Here we give the distance to the site's neighbours, density of states near the Fermi level and change in volume per atom for 11 point defects in crystals that contain copper. These are calculated values, obtained with r2SCAN in the unnamed code.

| crystal | crystal structure | defect | mean distance to neighbours (Å) | DOS within 0.4 eV of the Fermi level (states/eV per atom) | change in volume (%) |
|---|---|---|---|---|---|
| Cu2Se | Cmcm | 25% As | 2.35 | 0.18 | −1.1 |
| ScCu | CsCl type | Ta-doped, cell of 32 atoms | 2.65 | 0.73 | −0.7 |
| Cu3Ge | P6_3/mmc | Ni-doped, cell of 24 atoms | 2.58 | 0.30 | −0.7 |
| Cu3Pd | R-3m | 11.1% Zn, −1% biaxial strain in the (111) plane | 2.56 | 0.30 | −0.4 |
| Hf2Cu | I4/mmm | 5.56% Zr, −0.8% biaxial strain in the (001) plane | 3.01 | 0.51 | 0.1 |
| Nb2Al3Cu | P6_3/mmc | 8.33% Pd | 2.51 | 0.32 | 0.3 |
| LaInCu2 | Heusler | Pt-doped, cell of 32 atoms | 2.99 | 0.44 | 0.6 |
| Al3NiCu | P3m1 | Pd-doped, cell of 45 atoms | 2.61 | 0.19 | 1.1 |
| SrCuO2 | P4/mmm | 12.5% Sb | 2.06 | 0.17 | 2.8 |
| CaCuP | P6_3/mmc | Hg-doped, cell of 24 atoms | 2.49 | 0.27 | 3.1 |
| Cu | fcc | 12.5% V | 2.57 | 0.48 | 5.2 |

On the whole, the larger the distance to the site's neighbours, the higher the density of states near the Fermi level. The rule does not hold for every pair. Although Pd-doped Al3NiCu has the larger distance to the site's neighbours (2.61 Å, compared with 2.51 Å for Nb2Al3Cu with 8.33% Pd), its density of states near the Fermi level of 0.19 states/eV per atom is lower than the 0.32 states/eV per atom of Nb2Al3Cu with 8.33% Pd. The highest density of states near the Fermi level in the table, 0.73 states/eV per atom, is found for Ta-doped ScCu. At the other end, SrCuO2 with 12.5% Sb has the lowest density of states near the Fermi level, 0.17 states/eV per atom.